Each row of the table is one of 8 crystals that contain nickel. The columns hold bulk modulus, mean nearest-neighbour distance and shear modulus. These were obtained from calculations with MACE-MPA-0 in MACE.

| crystal | bulk modulus (GPa) | mean nearest-neighbour distance (Å) | shear modulus (GPa) |
|---|---|---|---|
| V13Ni3 (P4/mmm) | 197.08 | 2.5546 | 56.6 |
| Al4CoNi3Si4 (P2_1/m) | 133.59 | 2.3355 | 50.0 |
| Ni8CN (Fm-3m) | 211.09 | 2.0054 | 82.2 |
| InNi3Bi (P-6m2) | 99.22 | 2.5416 | 38.8 |
| CoNiSn2 (P-3m1) | 112.93 | 2.5924 | 40.4 |
| Fe4NiPd3B8 (Cm) | 192.18 | 1.9693 | 64.3 |
| NbAl5Ni4 (P4/mmm) | 172.37 | 2.5280 | 77.3 |
| ScNbNi2 (Pm) | 132.55 | 2.6164 | 30.7 |

- For Ni8CN, the shear modulus is 82.2 GPa. No other crystal in the table reaches this value. At the other end, ScNbNi2 has the lowest shear modulus, 30.7 GPa.
- In this table, a higher bulk modulus tends to go with a higher shear modulus. The tendency has exceptions.
- Compare V13Ni3 with NbAl5Ni4. The bulk modulus is 197.08 GPa for V13Ni3 and 172.37 GPa for NbAl5Ni4, so it is higher for V13Ni3. The shear modulus is 56.6 GPa for V13Ni3 and 77.3 GPa for NbAl5Ni4, which is lower for V13Ni3.